**Crystals that contain chromium: calculated volumes per atom**

The table below collects the calculated volumes per atom of 18 crystals that contain chromium, obtained with PBE in the unnamed code. Mean atomic masses are taken from the formula rather than from the calculations.

| crystal | volume per atom (Å³) | mean atomic mass (u) |
|---|---|---|
| CrCuTe3 (P6/mmm) | 32.3 | 99.7 |
| CrSn (P4/mmm) | 18.1 | 85.4 |
| CrGe (rock salt) | 15.8 | 62.3 |
| NbCrCl (P4/mmm) | 21.6 | 60.1 |
| Cr3RhB (Pm-3m) | 11.7 | 53.9 |
| Cr3BiO4 (P-43m) | 20.7 | 53.6 |
| Sc2Cr (cubic Laves) | 22.2 | 47.3 |
| Zr2CrO3 (P6/mmm) | 13.7 | 47.1 |
| CrSbC3 (cubic perovskite) | 12.0 | 42.0 |
| CrCdB3 (P4mm) | 11.6 | 39.4 |
| CrCdB3 (cubic perovskite) | 16.1 | 39.4 |
| NbCrC3 (cubic perovskite) | 14.2 | 36.2 |
| Cr2AlC (P-6m2) | 12.7 | 35.7 |
| Cr2AlC (P-3m1) | 11.3 | 35.7 |
| CrO2 (CdI2 type) | 12.9 | 28.0 |
| CrAl3N4 (Pm-3m) | 8.6 | 23.6 |
| CrC5 (P-3m1) | 9.9 | 18.7 |
| CrB5 (P6/mmm) | 6.8 | 17.7 |

Between CrB5 and CrCuTe3 lies the full spread in volume per atom, from 6.8 Å³ to 32.3 Å³. Broadly, the volume per atom and the mean atomic mass move in the same direction: the larger the one, the higher the other, with some exceptions.

One exception is CrCdB3 (cubic perovskite): its volume per atom is larger than that of Cr3RhB (16.1 Å³ against 11.7 Å³), yet its mean atomic mass, 39.4 u, is lower than that of Cr3RhB, 53.9 u. In the comparison of Sc2Cr with CrGe, the tendency is also broken. Here Sc2Cr shows the larger volume per atom, 22.2 Å³ as opposed to 15.8 Å³, but a mean atomic mass of 47.3 u that is lower than the 62.3 u of CrGe.